**Calculated densities of states near the Fermi level for crystals of three elements**

The table below covers 12 crystals of three elements. The densities of states near the Fermi level in it were calculated with LDA, using ABINIT. Before these calculations, the crystal structures had already been relaxed with r2SCAN. You get the mean atomic mass straight from the formula, so it isn't a calculated result.

| crystal | mean atomic mass (u) | DOS within 0.2 eV of the Fermi level (states/eV per atom) |
|---|---|---|
| In2SbP (R3m) | 95.59 | 0.061 |
| SiGe2C (P-4m2) | 46.34 | 0.059 |
| SrVO3 (cubic perovskite) | 37.31 | 0.322 |
| Co3NiSi4 (R3) | 43.48 | 0.390 |
| InTl2Bi3 (P4/mmm) | 191.75 | 0.481 |
| Si2GeSn5 (Cm) | 90.29 | 0.047 |
| CaWO3 (cubic perovskite) | 54.38 | 0.328 |
| SrWO3 (cubic perovskite) | 63.89 | 0.330 |
| Mg3Cu3As4 (P-43m) | 56.32 | 0.444 |
| NbPbO3 (cubic perovskite) | 69.62 | 0.407 |
| Co3PdSi4 (R3) | 49.44 | 0.431 |
| SrTaO3 (cubic perovskite) | 63.31 | 0.228 |

The density of states near the Fermi level spans from 0.047 states/eV per atom for Si2GeSn5 up to 0.481 states/eV per atom for InTl2Bi3. If you try to match density of states near the Fermi level against mean atomic mass, nothing systematic comes out here.